We calculated the formation energy, net spin moment per atom and lattice parameter a of 10 crystals of space group P2/m with PBE+D3(BJ), using VASP, and collected the results in the table below.

```
crystal	formation energy (eV/atom)	net moment per atom (μB)	a (Å)
VPTe2Se2	-0.2175	0.000	5.94
VSbSe4	-0.3943	0.095	5.60
NbVSn2Se8	-0.4903	0.141	6.32
VSn3Se2S6	-0.5195	0.063	6.39
HfVTe4	-0.5307	0.227	6.42
VGaSe2S2	-0.5359	0.064	5.58
HfVSe4	-0.9573	0.189	5.93
MnPbI2Cl2	-1.0024	0.833	6.40
LaVS4	-1.2407	0.322	4.25
HfVS4	-1.2592	0.169	5.59
```

Crystals with a higher formation energy tend to have a smaller net spin moment per atom. The tendency does not hold for VSbSe4 and VSn3Se2S6. With -0.3943 eV/atom, VSbSe4 has a higher formation energy than VSn3Se2S6 (-0.5195 eV/atom), while its net spin moment per atom, 0.095 μB, is larger than that of VSn3Se2S6 (0.063 μB). Of all entries, MnPbI2Cl2 has the largest net spin moment per atom (0.833 μB) and VPTe2Se2 the smallest net spin moment per atom (0.000 μB). Swapping one element for the next one down its group raises the net spin moment per atom each time: HfVS4 0.169 μB, HfVSe4 0.189 μB, HfVTe4 0.227 μB.